**Volume per atom and band gap for a set of crystals that contain fluorine**

Given: the volume per atom and band gap of 6 crystals that contain fluorine, as calculated with PBE in CP2K 2026.2.

| crystal | structure | volume per atom (Å³) | band gap (eV) |
|---|---|---|---|
| CuClF | half-Heusler | 15.0 | 0.000 |
| SnAsF | half-Heusler | 20.4 | 0.000 |
| Cs3FeF6 | Fm-3m | 22.7 | 1.818 |
| Sc2BiF9 | Cmmm | 19.3 | 4.786 |
| SrPbF4 | P4/mmm | 17.5 | 4.235 |
| PtPbF6 | R-3m | 14.4 | 1.825 |

The volume per atom ranges from 14.4 Å³ for PtPbF6 to 22.7 Å³ for Cs3FeF6. Across this table, band gap and volume per atom vary without a clear connection. A near-equal band gap (1.818 eV against 1.825 eV) does not give Cs3FeF6 and PtPbF6 a similar volume per atom. It is 22.7 Å³ for Cs3FeF6 and 14.4 Å³ for PtPbF6.